Using VASP with r2SCAN, I calculated the ionisation energy and electron affinity of 15 sheets that contain tin, as listed below. The crystal structures had been relaxed with PBEsol before these calculations.

| crystal | ionisation energy (eV) | electron affinity (eV) |
|---|---|---|
| SnPbSe2 | 4.3 | 3.090 |
| Sn2SeS | 4.4 | 3.140 |
| GeSnSb4Te4Se4 | 4.9 | 4.594 |
| CdSnSb2S6 | 5.8 | 4.714 |
| PtSnSe2S2 | 5.7 | 4.741 |
| PtSnS4 | 6.4 | 4.878 |
| Sn3Se2S4 | 6.4 | 5.152 |
| Hf4SnSe10 | 5.9 | 5.316 |
| SnSeS | 6.0 | 5.667 |
| HfSn3Se8 | 6.3 | 5.725 |
| HfSn3Se6S2 | 6.4 | 5.797 |
| ZrHfSn2S8 | 6.8 | 6.236 |
| Ti3SnS8 | 6.3 | 6.242 |
| Hf3SnS8 | 6.8 | 6.292 |
| Zr3SnS8 | 6.8 | 6.409 |

Zr3SnS8 had the largest electron affinity in the table (6.409 eV), and SnPbSe2 had the smallest electron affinity (3.090 eV). There was a general tendency for a larger electron affinity to go with a higher ionisation energy. SnSeS and PtSnS4 did not fit this. The electron affinity of SnSeS was larger (5.667 eV against 4.878 eV), but its ionisation energy was lower, 6.0 eV against 6.4 eV. HfSn3Se8 and Sn3Se2S4 broke the trend as well: HfSn3Se8 had the larger electron affinity (5.725 eV against 5.152 eV), yet its ionisation energy was lower than that of Sn3Se2S4 (6.3 eV against 6.4 eV). Averaged over the 5 crystals that contain hafnium, the electron affinity was 5.873 eV. For the others the mean was 4.863 eV.